In VASP, we ran BLYP+D4 calculations on 11 crystals with the rock-salt structure. The table holds the resulting density and lattice parameter a.

```
crystal,density (g/cm³),a (Å)
GaN,7.3,4.231
TaC,14.1,4.492
HfN,13.7,4.535
ZrB,5.8,4.898
MgS,2.7,5.165
SrO,4.9,5.197
PbS,6.9,6.128
InTe,6.5,6.279
PbSe,7.5,6.331
BaS,4.2,6.457
PbTe,7.5,6.671
```

With 14.1 g/cm³, the density of TaC is the highest in this table. The density of MgS, 2.7 g/cm³, is the lowest. The density does not follow the lattice parameter a in any clear way here. On average, the density is 4.6 g/cm³ for the 3 crystals that contain sulfur. For the remaining crystals it is 8.4 g/cm³.